Table of ionisation energy, minimum direct gap and electron affinity for films with (100) faces

For 11 films with (100) faces the ionisation energy, minimum direct gap and electron affinity were computed with PBE, using VASP, and the results are listed below. All structures used here come from an earlier relaxation with PBEsol.

```
crystal          crystal structure    film  ionisation energy (eV)  minimum direct gap (eV)  electron affinity (eV)
Al2GaAs3(100)                 Imm2   8.0 Å                   5.226                    1.319                   4.152
HfO2(100)                 P4_2/nmc   8.9 Å                   5.080                    3.254                   1.835
Al6SbAs2P3(100)                 C2  18.0 Å                   5.253                    0.789                   4.464
MgSiO3(100)                   C2/m  10.3 Å                   6.461                    3.219                   3.258
HfTiO4(100)                 Pmn2_1   7.8 Å                   7.368                    3.942                   3.439
MgZn4S5(100)                   I-4  17.1 Å                   6.010                    1.684                   4.335
In2Te5(100)                   I4/m  12.0 Å                   5.355                    1.085                   4.346
BaSrHf2O6(100)               I-42m   5.8 Å                   4.899                    3.621                   1.408
GePbSeS(100)                Pmn2_1   8.0 Å                   4.587                    0.901                   3.686
ZrTiO4(100)                 Pmn2_1   5.8 Å                   7.507                    4.097                   3.410
SrCaO4(100)                   I422   9.7 Å                   3.749                    2.451                   1.353
```

Crystals with a larger electron affinity tend to have a smaller minimum direct gap, though this is a tendency rather than a strict rule. HfTiO4(100) and SrCaO4(100) are a case where the trend breaks. Although HfTiO4(100) has the larger electron affinity, at 3.439 eV versus 1.353 eV, its minimum direct gap is larger, at 3.942 eV versus 2.451 eV. MgZn4S5(100) and GePbSeS(100) are another exception: MgZn4S5(100) has the larger electron affinity of the two (4.335 eV against 3.686 eV), yet its minimum direct gap is larger, at 1.684 eV compared with 0.901 eV for GePbSeS(100). The minimum direct gap is largest for ZrTiO4(100), with 4.097 eV, and smallest for Al6SbAs2P3(100), with 0.789 eV.